The table below gives calculated values of the density, density of states near the Fermi level and mean nearest-neighbour distance for 8 crystals of space group I4/mmm. All calculations used PBE as implemented in SIESTA.

| crystal | density (g/cm³) | DOS within 0.2 eV of the Fermi level (states/eV per atom) | mean nearest-neighbour distance (Å) |
|---|---|---|---|
| Al6Ir | 5.3 | 0.34 | 2.75 |
| TiH2 | 3.8 | 0.42 | 1.92 |
| RbLaBi | 5.4 | 0.65 | 3.60 |
| SrFe2As2 | 6.3 | 0.66 | 2.53 |
| IrRe3 | 21.1 | 0.76 | 2.75 |
| HfNi2 | 11.6 | 0.81 | 2.65 |
| Fe4CoPt3 | 13.4 | 0.86 | 2.63 |
| Ru2Mo | 11.3 | 1.33 | 2.70 |

The mean nearest-neighbour distance ranges from 1.92 Å for TiH2 to 3.60 Å for RbLaBi. Within this set, the density shows no evident dependence on the mean nearest-neighbour distance. Although their mean nearest-neighbour distances are almost equal, 2.75 Å for IrRe3 and 2.70 Å for Ru2Mo, the densities differ markedly: 21.1 g/cm³ against 11.3 g/cm³.

PBE usually gives volumes slightly larger than measured, and therefore densities slightly too low.